Computed c-axis product of resistivity and mean free path and volume per atom across crystals of space group P4/nmm

Here are 10 crystals of space group P4/nmm with their c-axis product of resistivity and mean free path and volume per atom. Every value was computed with PBEsol, and the runs were done in VASP.

```json
[
  {"crystal": "NaCdSi", "c-axis product of resistivity and mean free path (×10⁻¹⁶ Ω m²)": 42.9, "volume per atom (Å³)": 22.463},
  {"crystal": "NiCu", "c-axis product of resistivity and mean free path (×10⁻¹⁶ Ω m²)": 9.2, "volume per atom (Å³)": 10.818},
  {"crystal": "NiPdPb", "c-axis product of resistivity and mean free path (×10⁻¹⁶ Ω m²)": 12.9, "volume per atom (Å³)": 16.884},
  {"crystal": "CoRu", "c-axis product of resistivity and mean free path (×10⁻¹⁶ Ω m²)": 5.6, "volume per atom (Å³)": 11.878},
  {"crystal": "TaNi", "c-axis product of resistivity and mean free path (×10⁻¹⁶ Ω m²)": 13.6, "volume per atom (Å³)": 14.071},
  {"crystal": "ScHfSb", "c-axis product of resistivity and mean free path (×10⁻¹⁶ Ω m²)": 40.2, "volume per atom (Å³)": 22.152},
  {"crystal": "NbV", "c-axis product of resistivity and mean free path (×10⁻¹⁶ Ω m²)": 4.8, "volume per atom (Å³)": 15.232},
  {"crystal": "LiAlSi", "c-axis product of resistivity and mean free path (×10⁻¹⁶ Ω m²)": 124.0, "volume per atom (Å³)": 17.445},
  {"crystal": "NaAlGa", "c-axis product of resistivity and mean free path (×10⁻¹⁶ Ω m²)": 26.8, "volume per atom (Å³)": 21.266},
  {"crystal": "NiPtGe", "c-axis product of resistivity and mean free path (×10⁻¹⁶ Ω m²)": 35.9, "volume per atom (Å³)": 13.417}
]
```

At the top of the range, the volume per atom of NaCdSi is largest, at 22.463 Å³. At the bottom sits NiCu, with 10.818 Å³. The c-axis product of resistivity and mean free path and the volume per atom follow each other fairly well. A larger c-axis product of resistivity and mean free path usually means a larger volume per atom. Not every crystal fits, though. NiPtGe has a c-axis product of resistivity and mean free path of 35.9 ×10⁻¹⁶ Ω m² against 12.9 ×10⁻¹⁶ Ω m² for NiPdPb, but its volume per atom, at 13.417 Å³, is smaller than the 16.884 Å³ of NiPdPb. The mean volume per atom is 13.797 Å³ among the 4 crystals that contain nickel and 18.406 Å³ among the rest.